# Calculated change in volume per atom, substitution energy and distance to the site's neighbours, antimony-doped crystals

The following table holds change in volume per atom, substitution energy and distance to the site's neighbours of 11 antimony-doped crystals, as computed with PBEsol in VASP.

| crystal | crystal structure | defect | change in volume (%) | substitution energy (eV) | mean distance to neighbours (Å) |
|---|---|---|---|---|---|
| SiO2 | P6_322 | Sb-doped, cell of 36 atoms | 2.618 | 6.49 | 1.980 |
| Mg2SeS | R3m | Sb-doped, cell of 28 atoms | 2.075 | 3.81 | 2.798 |
| Mg2Zn2BeS5 | R3m | Sb-doped, cell of 40 atoms | 2.019 | 3.46 | 2.484 |
| Ca4Te3Se | Pm-3m | Sb-doped, cell of 32 atoms | 1.110 | 2.89 | 3.222 |
| Zn2CdS3 | P3m1 | Sb-doped, cell of 24 atoms | 1.465 | 2.68 | 2.672 |
| Zn4BeTe4Se | R3m | Sb-doped, cell of 30 atoms | 2.112 | 2.65 | 2.993 |
| MgZnSe2 | P3m1 | Sb-doped, cell of 36 atoms | 1.340 | 2.63 | 2.647 |
| HgZnTe2 | P3m1 | Sb-doped, cell of 36 atoms | −0.695 | 1.00 | 2.614 |
| BaCu2As2 | I4/mmm | Sb-doped, cell of 25 atoms | 1.666 | 0.27 | 2.634 |
| Au2PbP2 | Cmcm | Sb-doped, cell of 30 atoms | −0.286 | 0.02 | 3.133 |
| CuBi | NiAs type | Sb-doped, cell of 32 atoms | −0.557 | −0.16 | 2.734 |

- The substitution energy and the change in volume per atom tend to rise together here: a higher substitution energy usually comes with a larger change in volume per atom.
- Compare Sb-doped Ca4Te3Se with Sb-doped BaCu2As2: the substitution energy of Sb-doped Ca4Te3Se is higher (2.89 eV against 0.27 eV), and still its change in volume per atom is smaller, at 1.110 % against 1.666 %.
- One more counterexample comes from Sb-doped Mg2Zn2BeS5 and Sb-doped Zn4BeTe4Se. For substitution energy, we get 3.46 eV for Sb-doped Mg2Zn2BeS5 and 2.65 eV for Sb-doped Zn4BeTe4Se. For change in volume per atom, we get 2.019 % for Sb-doped Mg2Zn2BeS5 and 2.112 % for Sb-doped Zn4BeTe4Se. So Sb-doped Mg2Zn2BeS5 has the higher substitution energy but the smaller change in volume per atom.
- The substitution energy is highest for Sb-doped SiO2 (6.49 eV) and lowest for Sb-doped CuBi (−0.16 eV).

All defects here are neutral. Their energies assume that atoms are exchanged with the pure elements.